**Results for crystals of space group I-42d: band gap, volume per atom and formation energy**

I calculated the band gap, volume per atom and formation energy of 9 crystals of space group I-42d with vdW-DF-cx, using SIESTA, and the values are collected below.

<table>
<tr><th>crystal</th><th>band gap (eV)</th><th>volume per atom (Å³)</th><th>formation energy (eV/atom)</th></tr>
<tr><td>AlCuO2</td><td>0.000</td><td>11.04</td><td>−1.97</td></tr>
<tr><td>MgSiN2</td><td>3.443</td><td>10.85</td><td>−1.42</td></tr>
<tr><td>AlCuS2</td><td>1.993</td><td>18.61</td><td>−0.92</td></tr>
<tr><td>MgSnN2</td><td>0.999</td><td>14.44</td><td>−0.59</td></tr>
<tr><td>AlAgSe2</td><td>1.269</td><td>24.90</td><td>−0.57</td></tr>
<tr><td>MgGeP2</td><td>1.459</td><td>22.80</td><td>−0.28</td></tr>
<tr><td>CdSiAs2</td><td>0.500</td><td>24.41</td><td>−0.08</td></tr>
<tr><td>CdGeP2</td><td>0.647</td><td>22.96</td><td>−0.05</td></tr>
<tr><td>SiSnAs2</td><td>0.000</td><td>24.21</td><td>0.07</td></tr>
</table>

The volume per atom ranges from 10.85 Å³ for MgSiN2 to 24.90 Å³ for AlAgSe2. In general, where the volume per atom is larger, the formation energy tends to be higher too.

This does not hold for AlAgSe2 and CdGeP2. With 24.90 Å³ against 22.96 Å³, AlAgSe2 has the larger volume per atom, yet its formation energy is lower: −0.57 eV/atom against −0.05 eV/atom. Taking the 3 crystals that contain magnesium separately, I get a mean volume per atom of 16.03 Å³. The other crystals average 21.02 Å³.